This entry records ionisation energy and minimum direct gap for 14 films that contain lead. None of the values are measured: each comes from an LDA calculation in GPAW. The crystal structures had been relaxed beforehand with PBE.

```
crystal,crystal structure,film,ionisation energy (eV),minimum direct gap (eV)
SrPbF4(11-20),R-3m,8.4 Å,6.715,4.764
Si5PbC6(10-10),P31m,14.4 Å,6.129,1.883
SnPbO2(110),Imma,7.9 Å,4.922,1.790
CdPbTeSe(11-20),R3m,8.7 Å,5.270,1.782
Pb2TeSe(11-20),R-3m,9.0 Å,4.879,1.012
Pb2O3(010),P2_1/c,8.6 Å,5.538,1.002
Si3Pb2C5(100),C2,15.0 Å,4.357,0.986
PbS(001),rock salt,18.0 Å,4.781,0.972
CdPbTe2(100),Pmn2_1,9.1 Å,5.230,0.865
Pb5Se3S2(110),C2/m,12.3 Å,4.838,0.832
SnPbSe2(100),P4/nmm,8.7 Å,4.745,0.812
SnPb2SeS2(11-20),P3m1,6.4 Å,4.706,0.741
Pb5TeS4(100),C2/m,12.4 Å,4.847,0.713
SiGe2Pb(100),Pmn2_1,8.4 Å,4.771,0.335
```

- By and large, the ionisation energy rises with the minimum direct gap. Crystals whose minimum direct gap is larger tend to have an ionisation energy that is higher.
- Compare Si3Pb2C5(100) and Pb5TeS4(100). Although Si3Pb2C5(100) has the larger minimum direct gap (0.986 eV, with 0.713 eV for Pb5TeS4(100)), its ionisation energy is lower, at 4.357 eV against 4.847 eV.
- Of the crystals listed, SrPbF4(11-20) has the highest ionisation energy, at 6.715 eV, whilst Si3Pb2C5(100) has the lowest, at 4.357 eV.